Calculations with PBEsol in the unnamed plane-wave code yielded the elastic constant C11, elastic constant C33 and longitudinal speed of sound of 11 crystals of space group P4mm, which are listed below.

```
crystal    C11 (GPa)  C33 (GPa)  longitudinal speed of sound (km/s)
Th2AsIO2       162.5       36.2                               3.363
Th2PIO2        169.3       49.7                               3.520
Th2BiIO2       146.0       69.0                               3.574
Th2SbIO2       156.9       88.1                               3.951
Ti2AlCu        191.7      181.8                               6.378
Al3NiCuIr      265.5      246.8                               5.904
CoCu2Mo        324.8      248.3                               5.753
AlRhRuW        473.8      339.2                               5.947
PtRhRu2        618.6      502.2                               6.085
Ti3VCN3        548.0      637.5                              10.040
TiNbCN         542.4      682.9                               9.139
```

Of all entries, TiNbCN shows the highest elastic constant C33, 682.9 GPa, and Th2AsIO2 the lowest, 36.2 GPa. The data suggest that the elastic constant C33 is generally higher in crystals whose longitudinal speed of sound is higher. An exception is Ti2AlCu: its longitudinal speed of sound (6.378 km/s) is higher than that of CoCu2Mo (5.753 km/s), yet its elastic constant C33 (181.8 GPa) is lower than that of CoCu2Mo (248.3 GPa). The series Th2PIO2 49.7 GPa, Th2AsIO2 36.2 GPa, Th2SbIO2 88.1 GPa, Th2BiIO2 69.0 GPa shows no monotonic trend in the elastic constant C33 down the group. Averaged over the 4 crystals that contain thorium, the elastic constant C33 is 60.8 GPa, and over the others 405.5 GPa.